## Calculated density, volume per atom and formation energy of crystals that contain cobalt

Listed here are 15 crystals that contain cobalt with their density, volume per atom and formation energy. The values come from calculations with PET-OMat-S, run in UPET. The mean atomic mass is not a calculated result. It follows from the chemical formula.

| crystal | structure | density (g/cm³) | volume per atom (Å³) | mean atomic mass (u) | formation energy (eV/atom) |
|---|---|---|---|---|---|
| CoPt6IrSi8 | Cm | 11.579 | 14.8 | 103 | -0.6703 |
| Co5Pt | P2/m | 11.458 | 11.8 | 82 | -0.0052 |
| HfCo3C | Pm-3m | 10.861 | 11.2 | 73 | -0.2638 |
| Co3Cu3Bi2 | Amm2 | 10.429 | 15.6 | 98 | 0.3328 |
| ZrCo5IrGe6 | Cmm2 | 9.387 | 13.8 | 78 | -0.3253 |
| CoCu4 | I4/m | 8.954 | 11.6 | 63 | 0.1298 |
| CoNi3 | P4/mmm | 8.938 | 10.9 | 59 | 0.0951 |
| FeCoNi2 | F-43m | 8.645 | 11.1 | 58 | 0.0286 |
| CoGe2 | I4/mcm | 7.959 | 14.2 | 68 | -0.1315 |
| LaCo2Ge2 | I4/mmm | 7.717 | 17.3 | 80 | -0.5887 |
| TiNbAl2Co8 | P3m1 | 7.588 | 12.1 | 56 | -0.2846 |
| NdCoB2 | Pmn2_1 | 7.181 | 13.0 | 56 | -0.2185 |
| Fe3CoB4 | C222_1 | 7.051 | 7.9 | 34 | -0.3610 |
| Co2Si | antifluorite | 6.596 | 12.2 | 49 | -0.2199 |
| Co4RuSi10 | R-3m | 5.141 | 13.3 | 41 | -0.4076 |

Crystals with a higher density tend to have a higher mean atomic mass as well. CoCu4 runs against this tendency: its density of 8.954 g/cm³ is higher than that of LaCo2Ge2 (7.717 g/cm³), yet its mean atomic mass, 63 u, is lower than the 80 u of LaCo2Ge2. With more room per atom (17.3 Å³ compared with 11.6 Å³ for CoCu4), LaCo2Ge2 is less dense even though its atoms are heavier. Density is the mean atomic mass divided by the volume per atom, and here the volume wins.